**Table of work function and density of states near the Fermi level for films that contain gallium**

For 11 films that contain gallium I ran PBE calculations in CP2K 2026.2. The table shows the resulting work function and density of states near the Fermi level. I took the crystal structures from an earlier relaxation with PBEsol and did not relax them again.

```
crystal            crystal structure                     film  work function (eV)  DOS within 0.2 eV of the Fermi level (states/eV per atom)
Ga4Ru3(001)                     C2/m                    4.8 Å                 4.2                                                       1.19
ScZrGa2(110)                    Pmmm                    4.8 Å                 4.0                                                       0.98
Hf2GaCd(110)                       –   9 Å, Ga at the surface                 3.8                                                       0.87
ZnGaNi2(110)                  P4/mmm                    4.0 Å                 4.7                                                       0.68
GaPt(110)                      P2_13                    3.5 Å                 4.7                                                       0.53
TaGa3(100)                         –  10 Å, Ga at the surface                 4.4                                                       0.43
Ga4In(100)                    P4/nbm                   11.4 Å                 4.0                                                       0.42
ScGa4Mo2(101)                 I4/mmm                   12.3 Å                 4.7                                                       0.42
Al2GaPt3(110)                      –  13 Å, Ga at the surface                 4.8                                                       0.39
Ga2CuSiN4(11-20)               P-6m2                    6.4 Å                 5.4                                                       0.31
Sc3Ga2In5N10(010)                  –   8 Å, Ga at the surface                 4.9                                                       0.23
```

As a rough trend, the entries with a higher density of states near the Fermi level have a smaller work function. I'd point to ZnGaNi2(110) and Ga4In(100) as one exception. The density of states near the Fermi level is 0.68 states/eV per atom for ZnGaNi2(110) and 0.42 states/eV per atom for Ga4In(100), while the work function is 4.7 eV for ZnGaNi2(110) and 4.0 eV for Ga4In(100), so the work function of ZnGaNi2(110) is larger despite its higher density of states near the Fermi level. A further case is Ga4Ru3(001) against Hf2GaCd(110). Although Ga4Ru3(001) has the higher density of states near the Fermi level (1.19 states/eV per atom vs. 0.87 states/eV per atom), the work function of Ga4Ru3(001) is larger than that of Hf2GaCd(110), 4.2 eV vs. 3.8 eV. The density of states near the Fermi level ranges from 0.23 states/eV per atom for Sc3Ga2In5N10(010) up to 1.19 states/eV per atom for Ga4Ru3(001).